**Table of maximum gap near the Fermi level, maximum shift of a host atom and outward shift of the neighbours for point defects in crystals that contain phosphorus**

This section records the maximum gap near the Fermi level, maximum shift of a host atom and outward shift of the neighbours calculated for 10 point defects in crystals that contain phosphorus. All values came from PBEsol calculations carried out in VASP.

```
crystal     crystal structure                                               defect  max. gap near the Fermi level (eV)  max. shift of a host atom (Å)  mean outward shift of neighbours (Å)
Ga4In2As5P               Pmm2  In vacancy (next to 2 As and 2 P), cell of 23 atoms                                0.24                            0.3                                  -0.3
GaIn5P6                 P-4m2            P vacancy (site 1 of 3), cell of 23 atoms                                0.32                            0.4                                  -0.2
GaAlP2                    R3m                         Al vacancy, cell of 27 atoms                                0.39                            0.2                                  -0.2
Al6AsP5                    Pm            P vacancy (site 3 of 5), cell of 23 atoms                                0.41                            0.4                                  -0.1
Ga3AsP2                    Cm    Ga-on-As antisite (site 2 of 2), cell of 36 atoms                                0.46                            0.1                                   0.0
AlIn5As2P4               P3m1    P-on-As antisite (next to 4 In), cell of 36 atoms                                0.55                            0.1                                  -0.1
GaInP2                    R3m                  Ga-on-In antisite, cell of 28 atoms                                0.71                            0.1                                  -0.1
Al2InP3                  Imm2  P vacancy (next to 2 Al and 2 In), cell of 29 atoms                                0.92                            0.5                                  -0.2
ZnGaPS                    R3m                    P-on-S antisite, cell of 28 atoms                                1.79                            0.1                                  -0.1
CsP2H5O8                  P-1            O vacancy (site 8 of 8), cell of 31 atoms                                5.77                            0.8                                  -0.7
```

Splitting the table gave a mean maximum shift of a host atom of 0.2 Å for the 6 crystals that contain gallium and of 0.5 Å for the others. Crystals with a larger maximum shift of a host atom tended to have a smaller outward shift of the neighbours. This tendency did not hold for the P vacancy in Al6AsP5 and the Al vacancy in GaAlP2. Although the P vacancy in Al6AsP5 had the larger maximum shift of a host atom (0.4 Å against 0.2 Å), its outward shift of the neighbours of -0.1 Å was larger than the -0.2 Å of the Al vacancy in GaAlP2.